Below you will find 9 crystals that contain oxygen. Their effective electron mass and band gap were calculated with optB86b-vdW+U, and VASP 6.6.1 was the program used. For the geometry, the structures were taken as relaxed earlier with PBE.

| crystal | electron mass (mₑ) | band gap (eV) |
|---|---|---|
| Ge3SnO8 (C2/m) | 0.192 | 1.0 |
| SiGe3O8 (C2/m) | 0.267 | 1.9 |
| HfGe3O8 (C2/m) | 0.273 | 1.7 |
| HfZn2SnO6 (R3) | 0.290 | 2.7 |
| ScAsO4 (I-4) | 0.956 | 4.5 |
| TiGe3O8 (C2/m) | 1.099 | 2.0 |
| NbVO5 (Pmc2_1) | 1.235 | 1.7 |
| TaNb2VO10 (Pm) | 1.676 | 1.8 |
| Hf3TiO8 (P4/mmm) | 1.944 | 1.8 |

A first guess might be that band gap and effective electron mass go together, but in this table they show no clear relation. Among these crystals, Hf3TiO8 has the largest effective electron mass (1.944 mₑ). The smallest value, 0.192 mₑ, is found for Ge3SnO8. Of the crystals listed, 4 contain germanium. Their mean effective electron mass is 0.458 mₑ, while the others have a mean of 1.220 mₑ.